# Minimum direct gap and formation energy, computed for crystals that contain antimony

The following table gives minimum direct gap and formation energy for 6 crystals that contain antimony, as calculated by GPAW at the r2SCAN level. Unlike the other columns, mean atomic mass does not come from the calculations but from the formula.

| crystal | structure | minimum direct gap (eV) | mean atomic mass (u) | formation energy (eV/atom) |
|---|---|---|---|---|
| GaB2Sb2As | Imm2 | 1.448 | 68.30 | 0.095 |
| AlIn5Sb2As4 | Pmm2 | 0.149 | 95.36 | −0.358 |
| KSnSb | P6_3mc | 0.595 | 93.19 | −0.432 |
| CaCd2Sb2 | P-3m1 | 0.598 | 101.68 | −0.586 |
| NaSbS2 | C2/m | 0.553 | 52.22 | −0.802 |
| SrMnSbF | P4/nmm | 1.131 | 70.83 | −2.063 |

There is no evident relation between mean atomic mass and formation energy among these crystals. Formation energy ranges from −2.063 eV/atom for SrMnSbF to 0.095 eV/atom for GaB2Sb2As.